Comparison of crystals that contain calcium by calculated volume per atom, density and minimum direct gap

Listed below are the volume per atom, density and minimum direct gap of 6 crystals that contain calcium, as calculated with PBE in SIESTA. It should be kept in mind that the mean atomic mass follows from the formula and is not a calculated result. As is common for PBE, the calculated volumes are expected to be slightly too large and the densities slightly too small.

```
crystal                    volume per atom (Å³)  mean atomic mass (u)  density (g/cm³)  minimum direct gap (eV)
CaLiLaHf3O9 (P3m1)                         14.1                  57.7            6.792                     3.46
CaTaVO6 (F-43m)                            12.7                  40.9            5.356                     0.59
Ca2ScTaO6 (Pmm2)                           13.4                  40.2            4.985                     3.04
CaTiO3 (cubic perovskite)                  11.8                  27.2            3.838                     2.34
CaTiO3 (P4mm)                              12.3                  27.2            3.672                     2.88
Ca2SeSO6 (Pmn2_1)                          14.7                  28.7            3.235                     4.14
```

The volume per atom is largest for Ca2SeSO6 (14.7 Å³) and smallest for CaTiO3 (cubic perovskite) (11.8 Å³). A broad positive relation between volume per atom and minimum direct gap is seen: the crystals with a larger volume per atom mostly show a larger minimum direct gap. One deviation is seen for CaTaVO6 compared with CaTiO3 (cubic perovskite): the volume per atom is larger for CaTaVO6 (12.7 Å³) than for CaTiO3 (cubic perovskite) (11.8 Å³), whereas the minimum direct gap of CaTaVO6 (0.59 eV) is smaller than that of CaTiO3 (cubic perovskite) (2.34 eV).